# Work function and density of states near the Fermi level of films that contain copper: calculated values

Below are 12 films that contain copper. Their work function and density of states near the Fermi level were computed at the BLYP level with SIESTA 5.4.2. The geometries used here come from an earlier relaxation with PBEsol.

```
crystal	crystal structure	film	work function (eV)	DOS within 0.2 eV of the Fermi level (states/eV per atom)
CuPt(10-10)	R-3m	4.7 Å	5.0	0.821
CoCuSi4(11-20)	R-3m	3.9 Å	4.0	0.385
TiCu2Au(110)	P4/mmm	8.9 Å	3.8	0.859
Cu2Ag3(0001)	–	12 Å, Cu at the surface	4.1	0.317
NiCu(11-20)	R-3m	3.7 Å	4.0	0.979
Al5Cu3Ru2(110)	C2/m	15.9 Å	3.9	0.397
Al2CuRu(110)	P4/mmm	4.3 Å	4.1	0.604
NiCuTeSe(11-20)	R3m	7.3 Å	4.4	0.530
Cu2AgSn(001)	Cmcm	8.8 Å	4.0	0.284
NiCu2Pt(010)	Cm	7.9 Å	4.1	0.910
CoCu3(110)	Pmmm	6.1 Å	4.5	0.820
MgAl2Cu(001)	Cmcm	14.1 Å	3.7	0.371
```

For NiCu(11-20) the density of states near the Fermi level is 0.979 states/eV per atom, the highest value in the table. For Cu2AgSn(001) it is 0.284 states/eV per atom, the lowest value. Plotting the density of states near the Fermi level against the work function would give a scattered picture. In this table the two show no clear connection. The mean density of states near the Fermi level depends on the group. It is 0.806 states/eV per atom for the 3 crystals that contain nickel. It is 0.540 states/eV per atom for those that do not.